All values in the table were calculated with PBEsol in VASP and give the longitudinal speed of sound, transverse speed of sound, shear modulus and Poisson's ratio of 8 crystals that contain arsenic.

\begin{tabular}{lrrrrr}
\hline
crystal & structure & longitudinal speed of sound (km/s) & transverse speed of sound (km/s) & shear modulus (GPa) & Poisson's ratio \\
\hline
Mg2HfSiAs4 & I-4 & 4.2 & 1.790 & 14.55 & 0.39 \\
In3BAs2P2 & Pmm2 & 4.5 & 2.280 & 27.15 & 0.33 \\
ZnSnAs2 & R3m & 4.2 & 2.248 & 28.01 & 0.29 \\
K4Na4AsPCl2 & Pm & 3.4 & 1.850 & 6.99 & 0.29 \\
Zn2GeSnAs4 & I-4 & 4.5 & 2.542 & 35.12 & 0.27 \\
AlGaB2As4 & P-42m & 6.1 & 3.632 & 63.83 & 0.23 \\
SrCaAsCl & Pmmm & 4.6 & 2.747 & 27.08 & 0.22 \\
BAsC2 & Pmm2 & 10.1 & 6.431 & 205.45 & 0.16 \\
\hline
\end{tabular}

- The longitudinal speed of sound ranges from 3.4 km/s for K4Na4AsPCl2 to 10.1 km/s for BAsC2.
- The crystals with a higher transverse speed of sound mostly also have a higher longitudinal speed of sound.
- Against this tendency, K4Na4AsPCl2 has a higher transverse speed of sound than Mg2HfSiAs4 (1.850 km/s and 1.790 km/s) and still a lower longitudinal speed of sound (3.4 km/s and 4.2 km/s).
- For the 3 crystals that contain boron, the mean longitudinal speed of sound is 6.9 km/s, compared with 4.2 km/s for the rest.